**Outward shift of the neighbours and density of states near the Fermi level for a set of point defects in crystals that contain iridium**

For 9 point defects in crystals that contain iridium, the outward shift of the neighbours and density of states near the Fermi level below were calculated with r2SCAN in VASP.

```
crystal   crystal structure                                             defect  mean outward shift of neighbours (Å)  DOS within 0.4 eV of the Fermi level (states/eV per atom)
TiIr2WO8               Cmm2          O vacancy (site 4 of 4), cell of 23 atoms                                 -0.10                                                        0.1
CoIrSi4              P4/mmm                       Ir vacancy, cell of 23 atoms                                 -0.05                                                        0.3
AlIr3            Cu3Au type                       Al vacancy, cell of 31 atoms                                 -0.03                                                        0.9
Ti3IrSi4                 Pm         Si vacancy (site 4 of 4), cell of 31 atoms                                 -0.03                                                        0.6
Ir                      fcc                       Ir vacancy, cell of 35 atoms                                 -0.03                                                        1.0
Cu7Ir                P4/mmm         Cu vacancy (site 3 of 4), cell of 31 atoms                                 -0.03                                                        0.6
V3Ir                  Pm-3n                 V-on-Ir antisite, cell of 32 atoms                                 -0.02                                                        0.7
Ir5Ru3                 Amm2  Ru-on-Ir antisite (site 3 of 3), cell of 32 atoms                                 -0.01                                                        1.0
Nb3Ir                 Pm-3n                Nb-on-Ir antisite, cell of 32 atoms                                  0.02                                                        0.7
```

Crystals with a larger outward shift of the neighbours mostly have a higher density of states near the Fermi level. The tendency does not hold for the Nb-on-Ir antisite in Nb3Ir against the Ir vacancy in Ir. With an outward shift of the neighbours of 0.02 Å against -0.03 Å, the Nb-on-Ir antisite in Nb3Ir still has a density of states near the Fermi level of 0.7 states/eV per atom, which is lower than the 1.0 states/eV per atom of the Ir vacancy in Ir. At 0.02 Å, the outward shift of the neighbours of the Nb-on-Ir antisite in Nb3Ir is the largest. At -0.10 Å, that of the O vacancy in TiIr2WO8 is the smallest.